### Ionisation energy and mean nearest-neighbour distance across a set of films that contain oxygen

The table below lists the calculated ionisation energy and mean nearest-neighbour distance of 12 films that contain oxygen, obtained with PBEsol in the unnamed code.

| crystal | crystal structure | film | ionisation energy (eV) | mean nearest-neighbour distance (Å) |
|---|---|---|---|---|
| Li2ScInO4(100) | I-4m2 | 6.4 Å | 5.32 | 2.085 |
| Sr3SiO(100) | Pnma | 14.1 Å | 1.84 | 2.616 |
| ScTaO4(100) | Cmmm | 6.7 Å | 7.01 | 1.886 |
| Ba2SnPbO6(100) | I4/m | 8.9 Å | 5.93 | 2.156 |
| Ba2CuP2Se2O6(001) | – | 13 Å, Se at the surface | 5.91 | 1.847 |
| LiAlO2(001) | P4_12_12 | 11.0 Å | 6.35 | 1.769 |
| TiSiO4(001) | P2_1 | 4.8 Å | 6.28 | 1.646 |
| ThSeO(100) | P4/nmm | 8.0 Å | 4.57 | 2.512 |
| Sr3Al2O6(101) | I4/mmm | 7.4 Å | 4.65 | 2.011 |
| BaScIO2(100) | Cmcm | 9.1 Å | 4.37 | 2.359 |
| MgNiO3(0001) | R-3 | 18.0 Å | 7.12 | 1.883 |
| Mg4ZnO5(100) | C2/m | 8.6 Å | 4.34 | 1.963 |

The ionisation energy spans from 1.84 eV for Sr3SiO(100) up to 7.12 eV for MgNiO3(0001). Looking down the table, the crystals with a higher ionisation energy mostly show a smaller mean nearest-neighbour distance. Still, there are departures from the trend, such as Ba2SnPbO6(100) and Mg4ZnO5(100). Here Ba2SnPbO6(100) has the higher ionisation energy, at 5.93 eV against 4.34 eV, while its mean nearest-neighbour distance is larger, at 2.156 Å against 1.963 Å.